**Table of surface energy, net spin moment per atom and density of states near the Fermi level for films with (101) faces**

The table lists the surface energy, net spin moment per atom and density of states near the Fermi level of 10 films with (101) faces, calculated with PBEsol in the unnamed code.

| crystal | crystal structure | film | surface energy (J/m²) | net moment per atom (μB) | DOS within 0.2 eV of the Fermi level (states/eV per atom) |
|---|---|---|---|---|---|
| EuFe2As2(101) | I4/mmm | 7.4 Å | 1.5 | 1.8 | 1.590 |
| FeNi(101) | P4/mmm | 10.1 Å | 2.6 | 1.6 | 0.887 |
| Fe2B(101) | I4/mcm | 8.0 Å | 3.2 | 1.2 | 0.794 |
| MnAl(101) | P4/mmm | 10.7 Å | 2.0 | 1.2 | 0.685 |
| RbFe2Bi2(101) | I4/mmm | 10.5 Å | 0.6 | 1.0 | 0.625 |
| FeBi2(101) | I4/mcm | 6.5 Å | 0.5 | 0.8 | 1.023 |
| VO2(101) | P4_2/mnm | 7.2 Å | 1.1 | 0.3 | 0.322 |
| Al5Co4Ru(101) | P4/mmm | 11.2 Å | 3.0 | 0.2 | 0.631 |
| V2AlFe3(101) | P4/mmm | 10.8 Å | 3.2 | 0.1 | 0.737 |
| Ti2Co(101) | I4/mmm | 11.3 Å | 2.4 | 0.0 | 1.050 |

EuFe2As2(101) has the highest density of states near the Fermi level in the table, 1.590 states/eV per atom, and VO2(101) has the lowest density of states near the Fermi level, 0.322 states/eV per atom. The net spin moment per atom does not follow the density of states near the Fermi level in any clear way here. With a density of states near the Fermi level of 0.625 states/eV per atom for RbFe2Bi2(101) and 0.631 states/eV per atom for Al5Co4Ru(101), the two are close, yet their net spin moments per atom differ: 1.0 μB against 0.2 μB.